# Crystals that contain indium: Drude plasma energy, elastic constant C44 and Young's modulus

For 18 crystals that contain indium I calculated the Drude plasma energy, elastic constant C44 and Young's modulus with PBEsol, using VASP. The results are in the table below.

```
crystal,Drude plasma energy (eV),C44 (GPa),Young's modulus (GPa)
InAg2Au (P4/mmm),8.38,35.57,72.1
LiInAg2 (Heusler),8.22,45.31,56.5
Li2InCu (Heusler),7.92,46.34,46.2
Li2InPb (Heusler),7.90,27.71,44.3
Li2InPd (F-43m),7.23,43.69,60.7
LiIn2Pd (Heusler),6.85,58.47,84.8
InPd2Sb (P-6m2),6.52,63.30,82.6
InAu2Pd (P4/mmm),6.52,39.93,85.9
YIn3 (Cu3Au type),6.43,31.86,78.5
In3Pd2 (P-3m1),5.67,43.70,120.3
In3NiPd (P3m1),5.36,51.47,129.1
In3Ir2 (P-3m1),5.31,49.26,146.2
In2Ir (P4/mmm),5.14,35.28,124.6
InAgPt2 (P4/mmm),4.38,82.07,171.8
SrMg2InSn (I4mm),4.07,31.54,68.0
Ti2InW (P4/mmm),3.79,82.42,185.0
La3InN (Pm-3m),3.60,41.24,113.0
Ga2InAsN2 (P3m1),2.35,43.85,120.3
```

- Where the Drude plasma energy is higher, the Young's modulus is usually lower.
- One exception is InAu2Pd: its Drude plasma energy is higher than that of SrMg2InSn (6.52 eV against 4.07 eV), yet its Young's modulus is higher (85.9 GPa against 68.0 GPa).
- Mean Drude plasma energy: 7.62 eV for the 5 crystals that contain lithium, 5.19 eV for all others.